For 11 films that contain platinum I calculated the maximum atomic spin moment, density of states near the Fermi level and work function with LDA, using SIESTA 5.4.2. The results are in the table. Before these runs, the structures had already been relaxed with PBE.

```
crystal        crystal structure                    film  max. spin moment of an atom (μB)  DOS within 0.2 eV of the Fermi level (states/eV per atom)  work function (eV)
Ni5Pt(110)                  Pmmm                   8.4 Å                               0.7                                                        1.8                5.46
Ni3Pt(001)                  C2/c                   7.3 Å                               0.8                                                        1.8                5.24
NiPt(110)                 P4/mmm                  15.4 Å                               0.7                                                        1.7                5.35
Co2Pt3Rh(101)             P4/mmm                  10.6 Å                               2.0                                                        1.6                5.03
FeNiPt(11-20)               P3m1                   4.0 Å                               3.0                                                        1.2                4.71
Fe2Co3Pt(100)                  –  8 Å, Pt at the surface                               2.8                                                        1.2                5.06
Fe2CoPt(010)                Immm                   8.5 Å                               3.0                                                        1.1                5.16
Fe3Ni2Pt(100)               Cmmm                   3.7 Å                               3.0                                                        1.1                4.66
Fe3Co2Pt(110)             P4/mmm                   5.9 Å                               3.0                                                        0.9                4.92
FeHgPt2(110)              P4/mmm                   4.1 Å                               3.3                                                        0.8                5.00
Al2CoPt(110)              P4/mmm                   8.5 Å                               0.0                                                        0.5                4.97
```

Crystals with a larger work function mostly had a higher density of states near the Fermi level as well. FeHgPt2(110) and FeNiPt(11-20) did not fit this. The work function of FeHgPt2(110) was larger (5.00 eV against 4.71 eV), but its density of states near the Fermi level was lower, 0.8 states/eV per atom against 1.2 states/eV per atom. With almost equal work function, 5.03 eV for Co2Pt3Rh(101) and 5.00 eV for FeHgPt2(110), the two still differed clearly in density of states near the Fermi level, 1.6 states/eV per atom against 0.8 states/eV per atom.